We run PBEsol calculations in VASP 6.6.1 on 6 crystals that contain lead and collect their electronic permittivity, density and volume per atom in the table below.

```
crystal     structure  electronic relative permittivity  density (g/cm³)  volume per atom (Å³)
ZrTiSnPbO6        R3m                              7.00             6.99                 13.33
BaTi2PbO6        I4mm                              6.73             7.02                 12.69
SnPbO3           P4mm                              5.92             9.03                 13.75
Ba2PbO4        I4/mmm                              5.14             7.32                 17.70
Sr2PbO4          Pbam                              4.72             6.81                 15.55
PbF2         P4_12_12                              3.44             7.67                 17.69
```

If we compare any two crystals, the one with the larger volume per atom most often has the lower electronic permittivity. Take ZrTiSnPbO6 and BaTi2PbO6. The volume per atom of ZrTiSnPbO6 is larger, 13.33 Å³ against 12.69 Å³, but its electronic permittivity, 7.00, is higher than that of BaTi2PbO6, 6.73. The volume per atom runs from 12.69 Å³ for BaTi2PbO6 up to 17.70 Å³ for Ba2PbO4. Ba2PbO4 and PbF2 have almost the same volume per atom, 17.70 Å³ and 17.69 Å³, but their electronic permittivity differs clearly: 5.14 against 3.44.